### The work function and density of states near the Fermi level of films with (111) faces

For 12 films with (111) faces, the work function and density of states near the Fermi level were calculated with PBE using CP2K 2026.2, and the results are collected in the table below. Structural relaxation had been carried out beforehand with PBEsol, and the resulting structures were used without further change.

| crystal | crystal structure | film | work function (eV) | DOS within 0.2 eV of the Fermi level (states/eV per atom) |
|---|---|---|---|---|
| Fe3Pt(111) | – | 8 Å, Pt at the surface | 4.78 | 1.1 |
| NbCo3(111) | Cu3Au type | 4.1 Å | 4.43 | 1.9 |
| NiSi2(111) | fluorite | 15.6 Å | 4.51 | 0.3 |
| Ru(111) | fcc | 6.5 Å | 5.12 | 0.9 |
| W(111) | Pm-3n | 5.5 Å | 4.34 | 1.1 |
| Nb(111) | bcc | 13.2 Å | 3.95 | 1.3 |
| CoSi2(111) | fluorite | 6.2 Å | 5.17 | 0.6 |
| Rb2WCl6(111) | Fm-3m | 11.4 Å | 3.96 | 1.2 |
| Cd(111) | fcc | 17.7 Å | 3.87 | 0.3 |
| HfIr3(111) | Cu3Au type | 6.8 Å | 4.98 | 1.1 |
| Zr9Tl2Cd(111) | – | 8 Å, Tl at the surface | 4.01 | 1.7 |
| Nb9Ga2Sn(111) | – | 7 Å, Ga at the surface | 4.78 | 1.3 |

For the crystals considered here, the work function and the density of states near the Fermi level vary largely independently of each other. The work function ranges from 3.87 eV for Cd(111) to 5.17 eV for CoSi2(111).